**The Fermi velocity, maximum zone-centre phonon frequency without LO shift, mean nearest-neighbour distance and density of states near the Fermi level of crystals of two elements**

In this section we turn to 7 crystals of two elements, whose Fermi velocity, maximum zone-centre phonon frequency without LO shift, mean nearest-neighbour distance and density of states near the Fermi level were calculated with BLYP using VASP and are set out in the table below.

| crystal | mean Fermi velocity (×10⁵ m/s) | max. phonon at Γ, no LO shift (cm⁻¹) | mean nearest-neighbour distance (Å) | DOS within 0.2 eV of the Fermi level (states/eV per atom) |
|---|---|---|---|---|
| VRh (CsCl type) | 2.722 | 130 | 2.68 | 1.6 |
| AlRu (CsCl type) | 5.251 | 273 | 2.63 | 0.8 |
| AlCo (CsCl type) | 2.993 | 292 | 2.49 | 0.5 |
| MnB2 (P6/mmm) | 4.276 | 781 | 1.92 | 0.4 |
| TaB2 (P6/mmm) | 8.237 | 735 | 2.02 | 0.4 |
| SiC (Pmma) | 7.355 | 964 | 1.78 | 0.3 |
| MgB2 (P6/mmm) | 7.960 | 684 | 2.02 | 0.2 |

The mean nearest-neighbour distance and the maximum zone-centre phonon frequency without LO shift tend to run in opposite directions: where the mean nearest-neighbour distance is larger, the maximum zone-centre phonon frequency without LO shift is mostly lower.